The table lists the band gaps of 6 crystals with the zinc-blende structure, calculated with PBEsol+SOC in GPAW 26.7.0. All calculations were performed on structures relaxed with PBE. The column of mean atomic mass is derived from the chemical formula alone.

| crystal | band gap (eV) | mean atomic mass (u) |
|---|---|---|
| WC | 0.0 | 97.93 |
| GaSb | 0.0 | 95.74 |
| SnC | 0.6 | 65.36 |
| GaP | 1.5 | 50.35 |
| GaN | 1.6 | 41.87 |
| SiC | 1.2 | 20.05 |

Crystals with a higher mean atomic mass tend to have a smaller band gap, though not without exceptions. One departure from this is found for GaP compared with SiC. The mean atomic mass is higher for GaP (50.35 u against 20.05 u), but the band gap is larger (1.5 eV against 1.2 eV).